## Calculated Drude plasma energy and minimum optical phonon frequency for crystals of space group P4/mmm that contain molybdenum

For 15 crystals of space group P4/mmm that contain molybdenum the table gives Drude plasma energy and minimum optical phonon frequency, each value calculated at the PBEsol level with VASP 6.6.1.

```
crystal    Drude plasma energy (eV)  min. optical phonon at Γ (cm⁻¹)
NiMo                          6.959                              184
CuMo                          7.639                              166
Al2Mo                         3.855                              157
NbWMo2                        7.801                              151
TaW2Mo                        6.981                              150
NbPtMo2                       7.397                              138
WMoSi2Ge2                     2.598                              136
AlIrMo2                       3.746                              122
TiTaMo2                       7.814                              121
NbMo5                         7.804                              106
Ti3Rh2Mo                      3.755                               89
TaMo2                         7.369                               82
TaNb2Mo3                      8.069                               78
Al2RhMo                       6.256                               71
Ti2TaMo3                      7.453                               48
```

As far as this table goes, the Drude plasma energy and the minimum optical phonon frequency have no clear connection. The Drude plasma energy of NbPtMo2 is 7.397 eV and that of TaMo2 is 7.369 eV, about the same. Their minimum optical phonon frequencies, though, come out quite different: 138 cm⁻¹ and 82 cm⁻¹.